# Computed birefringence and effective electron mass across crystals of three elements

In this experiment the birefringence and effective electron mass of 9 crystals of three elements were computed with PBE, and VASP was used for all runs. The table collects the results.

| crystal | birefringence, extraordinary less ordinary index | electron mass (mₑ) |
|---|---|---|
| LaYO3 (P3m1) | -0.05 | 1.039 |
| Ca4S3O (Pm-3m) | 0.00 | 0.439 |
| Na2PtH4 (I4/mmm) | -0.04 | 0.550 |
| TaCu3Te4 (P-43m) | 0.00 | 1.001 |
| KClO3 (R3m) | -0.12 | 1.433 |
| LaAlO3 (cubic perovskite) | 0.00 | 0.576 |
| BaPb3Se4 (Pm-3m) | 0.00 | 0.142 |
| AlGaO3 (R3c) | -0.03 | 0.320 |
| Al5GaN6 (R3) | 0.05 | 0.281 |

In most pairs of crystals, the one with the larger effective electron mass has the lower birefringence. The effective electron mass of TaCu3Te4 is larger than that of AlGaO3, 1.001 mₑ compared with 0.320 mₑ, and still its birefringence is higher: 0.00 for TaCu3Te4, -0.03 for AlGaO3.